## On the density and mean nearest-neighbour distance of crystals of three elements

For 8 crystals of three elements, the density and mean nearest-neighbour distance were calculated with SevenNet-0 using SevenNet 0.13.0, and the results are given in the following table. The mean atomic mass did not come from the calculations. It was obtained directly from the formula of each crystal.

```
crystal    structure  density (g/cm³)  mean atomic mass (u)  mean nearest-neighbour distance (Å)
ZnCuSe2          R3m             5.32                 71.72                               2.4268
MgZn2Te3        P3m1             4.78                 89.64                               2.7043
MnGaPd2      Heusler             9.38                 84.38                               2.6868
HfWO5           Amm2             7.19                 63.19                               1.9296
HfMoN2        P4/mmm            11.44                 75.61                               2.2209
Li2SnTe3        Imm2             4.37                 85.90                               2.7404
NbSeO           Cmmm             6.17                 62.63                               2.2243
Hf3Co2Si3       Cmcm            10.05                 92.20                               2.4525
```

The mean nearest-neighbour distance and the mean atomic mass generally rose together: a larger mean nearest-neighbour distance mostly went with a higher mean atomic mass. Compared with Hf3Co2Si3, Li2SnTe3 had a larger mean nearest-neighbour distance, 2.7404 Å against 2.4525 Å, and yet a lower mean atomic mass, 85.90 u against 92.20 u, contrary to the tendency. For ZnCuSe2 and Hf3Co2Si3, the mean nearest-neighbour distance was close (2.4268 Å and 2.4525 Å), whereas the mean atomic mass was not: 71.72 u for ZnCuSe2 and 92.20 u for Hf3Co2Si3. The mean nearest-neighbour distance ranged from 1.9296 Å for HfWO5 to 2.7404 Å for Li2SnTe3.